Set: 6 lithium-doped crystals that contain selenium. Quantities: maximum gap near the Fermi level and change in volume per atom. Source: PBEsol calculations in the unnamed plane-wave code.

```
crystal      crystal structure                      defect  max. gap near the Fermi level (eV)  change in volume (%)
Bi2SeO2                 I4/mmm  Li-doped, cell of 25 atoms                                0.86                  -0.5
Pb5Te3Se2                 R-3m  Li-doped, cell of 30 atoms                                0.61                  -2.1
Zn2CdSe3                P6_3mc  Li-doped, cell of 36 atoms                                0.87                  -0.1
Sc2GeTe2Se2               Imm2  Li-doped, cell of 35 atoms                                0.31                  -0.4
Zn2SeS                    P3m1  Li-doped, cell of 36 atoms                                1.66                  -0.2
BeCdHgSe3                 P3m1  Li-doped, cell of 24 atoms                                0.31                   2.8
```

Top of the range in change in volume per atom: Li-doped BeCdHgSe3, 2.8 %. Bottom: Li-doped Pb5Te3Se2, -2.1 %. Plotted against the maximum gap near the Fermi level, the change in volume per atom shows no clear pattern.